The volume per atom, maximum zone-centre phonon frequency without LO shift and shear modulus of crystals that contain cadmium

Each of the 8 crystals that contain cadmium in this table comes with its volume per atom, maximum zone-centre phonon frequency without LO shift and shear modulus, as calculated with MACE-MPA-0 in MACE 0.3.16.

```json
[
  {"crystal": "LaCd2SbO6", "structure": "R-3", "volume per atom (Å³)": 14.573, "max. phonon at Γ, no LO shift (cm⁻¹)": 650.4, "shear modulus (GPa)": 56},
  {"crystal": "CaLa2CdAg4", "structure": "P4/mmm", "volume per atom (Å³)": 25.683, "max. phonon at Γ, no LO shift (cm⁻¹)": 156.3, "shear modulus (GPa)": 14},
  {"crystal": "CdAu2Ru2Ge", "structure": "P-6m2", "volume per atom (Å³)": 16.401, "max. phonon at Γ, no LO shift (cm⁻¹)": 221.3, "shear modulus (GPa)": 32},
  {"crystal": "Ca8MgCdSe10", "structure": "P3m1", "volume per atom (Å³)": 31.383, "max. phonon at Γ, no LO shift (cm⁻¹)": 233.9, "shear modulus (GPa)": 13},
  {"crystal": "VCd2Rh", "structure": "Heusler", "volume per atom (Å³)": 17.511, "max. phonon at Γ, no LO shift (cm⁻¹)": 173.4, "shear modulus (GPa)": 32},
  {"crystal": "CdPb2Te3", "structure": "P-3m1", "volume per atom (Å³)": 33.018, "max. phonon at Γ, no LO shift (cm⁻¹)": 125.3, "shear modulus (GPa)": 16},
  {"crystal": "BaCdSO", "structure": "Cmcm", "volume per atom (Å³)": 22.453, "max. phonon at Γ, no LO shift (cm⁻¹)": 529.6, "shear modulus (GPa)": 19},
  {"crystal": "MnZnCd2Te4", "structure": "Cm", "volume per atom (Å³)": 34.077, "max. phonon at Γ, no LO shift (cm⁻¹)": 171.9, "shear modulus (GPa)": 14}
]
```

Look down the table and a trend appears: crystals whose volume per atom is larger usually have a shear modulus that is lower. CdPb2Te3 and CaLa2CdAg4 go against this trend. CdPb2Te3 has the larger volume per atom (33.018 Å³ against 25.683 Å³), yet its shear modulus is higher, at 16 GPa against 14 GPa. No crystal in the table exceeds the shear modulus of LaCd2SbO6, at 56 GPa, and none falls below that of Ca8MgCdSe10, at 13 GPa.